The table below lists the maximum atomic spin moment and gap between filled and empty levels of 11 point defects in crystals that contain oxygen, all calculated with r2SCAN in VASP.

| crystal | crystal structure | defect | max. spin moment of an atom (μB) | gap between filled and empty levels (eV) |
|---|---|---|---|---|
| LiVMnO4 | Cmcm | 12.5% N | 4.071 | 0.00 |
| MnNiO3 | R-3 | Mn vacancy, cell of 39 atoms | 2.753 | 0.00 |
| Ba2LaTaO6 | R-3 | Mo-doped, cell of 40 atoms | 0.774 | 0.34 |
| ThTi2O6 | C2/c | H interstitial, cell of 37 atoms | 0.386 | 0.52 |
| LuVO4 | I4_1/amd | Lu vacancy, cell of 35 atoms | 0.383 | 0.00 |
| MgCd3O4 | Amm2 | Ag-doped, cell of 32 atoms | 0.333 | 0.42 |
| Si3GeO8 | C2 | Cu interstitial, cell of 25 atoms | 0.325 | 0.72 |
| BaCaW2O8 | I-4 | Y-doped, cell of 48 atoms | 0.318 | 0.00 |
| YAuO2 | P6_3/mmc | Y vacancy, cell of 31 atoms | 0.261 | 0.00 |
| MgCdSiSnO6 | R3 | Cd-on-Sn antisite, cell of 70 atoms | 0.251 | 0.43 |
| Na2CdSiO4 | C222_1 | In-doped, cell of 32 atoms | 0.202 | 0.03 |

Across the table, the maximum atomic spin moment ranges from 0.202 μB for In-doped Na2CdSiO4 to 4.071 μB for LiVMnO4 with 12.5% N. Sorting the crystals by gap between filled and empty levels gives no clear ordering of the maximum atomic spin moment.